### Results for crystals of three elements: maximum atomic spin moment, degree of spin polarisation near the Fermi level and density of states near the Fermi level

Listed below are 7 crystals of three elements together with their maximum atomic spin moment, degree of spin polarisation near the Fermi level and density of states near the Fermi level, as obtained from calculations with r2SCAN in VASP. All calculations used structures that had previously been relaxed with PBEsol. Mean atomic masses are also listed. They follow from the formula of each crystal rather than from the calculations.

| crystal | structure | max. spin moment of an atom (μB) | mean atomic mass (u) | degree of spin polarisation (%) | DOS within 0.2 eV of the Fermi level (states/eV per atom) |
|---|---|---|---|---|---|
| Co4Ni2Ru | Cm | 1.94 | 65 | 59 | 0.96 |
| ErAg4Re | F-43m | 2.85 | 131 | 23 | 0.95 |
| Al2Co5Cu | P3m1 | 1.92 | 52 | 55 | 0.67 |
| Fe5Co4Pt | P4/mmm | 3.11 | 71 | 44 | 0.44 |
| NbCrTe4 | Cmmm | 3.02 | 109 | 42 | 0.43 |
| CoCuAg2 | Pmm2 | 2.02 | 85 | 29 | 0.36 |
| HfVN2 | Imm2 | 0.66 | 64 | 65 | 0.17 |

The maximum atomic spin moment ranges from 0.66 μB for HfVN2 to 3.11 μB for Fe5Co4Pt. The maximum atomic spin moment and the mean atomic mass show a broad tendency to go together. Crystals with a larger maximum atomic spin moment mostly also have a higher mean atomic mass. The trend does not hold for all pairs. The maximum atomic spin moment of Fe5Co4Pt is larger than that of ErAg4Re (3.11 μB against 2.85 μB), but its mean atomic mass is lower (71 u against 131 u).